All entries are calculated values: the band gap, volume per atom, density and formation energy of 13 crystals that contain strontium, computed with PBEsol using VASP.

| crystal | structure | band gap (eV) | volume per atom (Å³) | density (g/cm³) | formation energy (eV/atom) |
|---|---|---|---|---|---|
| SrCl2 | P-62m | 4.65 | 24.6 | 3.561 | -2.5369 |
| Sr4Li4AlSn3 | P3m1 | 0.00 | 27.4 | 3.844 | -0.4524 |
| SrCaF4 | Fd-3m | 6.81 | 14.6 | 3.848 | -3.9514 |
| SrZnAsI | Pmm2 | 0.86 | 37.1 | 3.967 | -0.7127 |
| Ba3Sr3Ge2S2 | P-4m2 | 0.00 | 36.9 | 3.983 | -0.8547 |
| Sr6SbPN2 | P4/mmm | 0.25 | 26.2 | 4.478 | -0.9235 |
| BaSrZnAs2 | P3m1 | 0.00 | 28.5 | 5.136 | -0.7970 |
| SrGeTeO6 | P312 | 3.14 | 13.5 | 5.231 | -1.9328 |
| Sr2CuTeO6 | I4/m | 0.29 | 12.5 | 6.135 | -1.9140 |
| SrAg2Sn2 | I4/mmm | 0.00 | 24.9 | 7.221 | -0.3978 |
| SrHf2ZnO6 | P4/mmm | 0.35 | 13.4 | 7.493 | -2.7706 |
| SrHfSb2Te2 | P4mm | 0.00 | 27.6 | 7.668 | -0.7642 |
| Sr2AuPd3Ge4 | C222 | 0.00 | 19.8 | 8.237 | -0.6825 |

A similar formation energy does not imply a similar band gap: SrGeTeO6 and Sr2CuTeO6 agree closely in formation energy (-1.9328 eV/atom and -1.9140 eV/atom), yet their band gaps are 3.14 eV and 0.29 eV. A higher formation energy is, for most entries, accompanied by a smaller band gap. This does not apply to every pair. SrZnAsI has a higher formation energy than Ba3Sr3Ge2S2 (-0.7127 eV/atom and -0.8547 eV/atom) and nevertheless a larger band gap (0.86 eV and 0.00 eV).